Calculations with SCAN in VASP give the gap between filled and empty levels and maximum atomic spin moment listed below for 6 nitrogen vacancies in crystals that contain nitrogen. All calculations use crystal structures that had previously been relaxed with PBEsol.

```json
[
  {"crystal": "Si2GeN4", "crystal structure": "Cc", "defect": "N vacancy (site 4 of 4), cell of 27 atoms", "gap between filled and empty levels (eV)": 0.82, "max. spin moment of an atom (μB)": 0.22},
  {"crystal": "ScAl2GaN4", "crystal structure": "Pm", "defect": "N vacancy (next to 1 Al, 1 Ga and 2 Sc), cell of 31 atoms", "gap between filled and empty levels (eV)": 0.67, "max. spin moment of an atom (μB)": 0.16},
  {"crystal": "Ca2ZnN2", "crystal structure": "I4/mmm", "defect": "N vacancy, cell of 24 atoms", "gap between filled and empty levels (eV)": 0.00, "max. spin moment of an atom (μB)": 0.04},
  {"crystal": "Si3Ge3N8", "crystal structure": "R3", "defect": "N vacancy (next to 3 Si), cell of 27 atoms", "gap between filled and empty levels (eV)": 0.00, "max. spin moment of an atom (μB)": 0.11},
  {"crystal": "Ga5InN6", "crystal structure": "R3", "defect": "N vacancy (site 3 of 4), cell of 23 atoms", "gap between filled and empty levels (eV)": 0.00, "max. spin moment of an atom (μB)": 0.12},
  {"crystal": "Si3Ge2SnN8", "crystal structure": "Pm", "defect": "N vacancy (site 1 of 8), cell of 27 atoms", "gap between filled and empty levels (eV)": 0.36, "max. spin moment of an atom (μB)": 0.23}
]
```

The table shows a tendency for the gap between filled and empty levels to be larger in crystals whose maximum atomic spin moment is larger. An exception is found in the N vacancy in Si3Ge2SnN8 and the N vacancy in Si2GeN4: although the maximum atomic spin moment of the N vacancy in Si3Ge2SnN8 is larger (0.23 μB against 0.22 μB), its gap between filled and empty levels is smaller than that of the N vacancy in Si2GeN4 (0.36 eV against 0.82 eV).